## Calculated band gaps of crystals that contain bismuth

The data set covers 12 crystals that contain bismuth. Their band gaps are computed values, from r2SCAN+D3(BJ) calculations run in VASP. Structures were taken as relaxed with PBE+D3(BJ) prior to the calculations reported here. Unlike the other columns, the mean atomic mass comes straight from the composition and involves no calculation of the crystal.

| crystal | structure | mean atomic mass (u) | band gap (eV) |
|---|---|---|---|
| Bi2SeO5 | Aem2 | 72 | 3.2 |
| Bi3SbS6 | R-3m | 94 | 0.6 |
| Bi2S2O | P4/nmm | 100 | 1.1 |
| Bi2S3 | R-3m | 103 | 0.8 |
| Bi2Sb4Te3Se6 | C2/m | 117 | 0.5 |
| BiSbCl | Cm | 122 | 0.2 |
| Bi3SbSe6 | R-3m | 122 | 0.2 |
| BiSbTeSe2 | R3m | 123 | 0.6 |
| Bi6TeSe5 | P3m1 | 148 | 0.0 |
| Bi3SbTe6 | R-3m | 151 | 0.3 |
| BiI | P6_3/mmc | 168 | 0.0 |
| Tl2BiSb | P4/mmm | 185 | 0.0 |

The entries Bi3SbS6 0.6 eV, Bi3SbSe6 0.2 eV, Bi3SbTe6 0.3 eV differ in a single element, taken from successive rows of one group. The band gap does not change in one direction throughout. Crystals with a larger band gap generally have a lower mean atomic mass, although the pattern is not without exceptions. Bi2S3 and Bi3SbS6 go against this tendency. The band gap of Bi2S3 is larger (0.8 eV compared with 0.6 eV), but its mean atomic mass, at 103 u, is higher than the 94 u of Bi3SbS6.